Table of surface energy, ionisation energy and band gap for films that contain tellurium

This table holds calculated values for 13 films that contain tellurium. It gives their surface energy, ionisation energy and band gap. PBEsol in VASP 6.6.1 was used.

| crystal | crystal structure | film | surface energy (J/m²) | ionisation energy (eV) | band gap (eV) |
|---|---|---|---|---|---|
| Ag2SnTe3(100) | Imm2 | 4.6 Å | 0.27 | 4.829 | 0.647 |
| Cd4HgTe5(100) | Imm2 | 6.9 Å | 0.27 | 5.175 | 1.324 |
| Bi2Sb2Te3S3(010) | Cm | 4.1 Å | 0.24 | 5.025 | 1.444 |
| GeSn2Te2Se(11-20) | P3m1 | 4.3 Å | 0.27 | 4.641 | 0.759 |
| TeSe5(100) | C2 | 21.1 Å | 0.36 | 5.480 | 0.447 |
| Zn2Cd2TeS3(11-20) | P3m1 | 4.0 Å | 0.20 | 6.026 | 2.641 |
| Bi3SbTe3S3(010) | Cm | 4.2 Å | 0.25 | 5.153 | 1.682 |
| BaLiTeF(100) | P4/nmm | 8.9 Å | 0.58 | 3.924 | 2.030 |
| Cs2Te(001) | Pnma | 5.7 Å | 0.14 | 2.407 | 1.473 |
| ZnHg2Te2S(010) | Imm2 | 4.4 Å | 0.18 | 4.759 | 1.006 |
| Zn2Hg3Te4Se(11-20) | R3m | 6.6 Å | 0.19 | 5.119 | 1.093 |
| Hg2TeSe(110) | Pmc2_1 | 3.9 Å | 0.14 | 5.165 | 0.911 |
| BaTe(110) | rock salt | 19.7 Å | 0.56 | 3.964 | 1.166 |

The 4 crystals that contain mercury have a mean surface energy of 0.20 J/m². The others have a mean of 0.32 J/m². Knowing the surface energy does not help to predict the ionisation energy in this set.